### Volume per atom and Young's modulus of crystals of space group Pc

The following table contains calculated volume per atom and Young's modulus for 10 crystals of space group Pc. The calculations used PET-OMat-S as implemented in UPET 0.3.1.

| crystal | volume per atom (Å³) | Young's modulus (GPa) |
|---|---|---|
| HfNbO4 | 11.5 | 230.3 |
| TiVO4 | 10.5 | 244.9 |
| CeYZn2Cu2P4 | 18.2 | 101.6 |
| HfSnS4 | 20.7 | 94.5 |
| Nb4SbAsN2 | 16.0 | 162.0 |
| GaIn2SbAsP | 28.7 | 58.1 |
| CoNi2Cu4Ir | 11.9 | 183.0 |
| TiNbO4 | 11.6 | 230.1 |
| TaNbSbAs | 19.7 | 183.4 |
| Al3Ga3Sb4As2 | 28.0 | 75.9 |

The table shows a tendency for the Young's modulus and the volume per atom to vary in opposite directions. TaNbSbAs and Nb4SbAsN2 are one exception. TaNbSbAs has the higher Young's modulus of the two, 183.4 GPa compared with 162.0 GPa, while its volume per atom, 19.7 Å³, is larger than that of Nb4SbAsN2, 16.0 Å³.